Using CP2K at the PBEsol level, we obtain the formation energy and band gap of 10 crystals of space group Amm2 that contain tin, listed in the table. We compute the mean atomic mass from the formula rather than from the simulations.

| crystal | mean atomic mass (u) | formation energy (eV/atom) | band gap (eV) |
|---|---|---|---|
| BaCdSn2 | 122 | −0.27 | 0.00 |
| KTiSn2O6 | 42 | −1.75 | 0.00 |
| Si15Sn | 34 | 0.05 | 0.27 |
| GeSnO3 | 48 | −1.19 | 0.86 |
| SrCaSn2O6 | 46 | −2.10 | 1.36 |
| SnPbSb2Cl2O4 | 70 | −1.28 | 1.46 |
| ZrSnPb2O6 | 72 | −1.90 | 2.17 |
| HfSnPb2O6 | 81 | −1.97 | 2.23 |
| Sr2TiSnO6 | 44 | −2.69 | 2.26 |
| Hf3SnO8 | 65 | −3.12 | 2.79 |

In most cases a higher formation energy comes with a smaller band gap. A comparison of GeSnO3 and KTiSn2O6 runs against this tendency. GeSnO3 has the higher formation energy of the two (−1.19 eV/atom against −1.75 eV/atom), while its band gap (0.86 eV) is larger than that of KTiSn2O6 (0.00 eV). The mean band gap is 1.95 eV among the 3 crystals that contain lead and 1.08 eV among the others.

As a rule, PBEsol gives band gaps below the measured ones.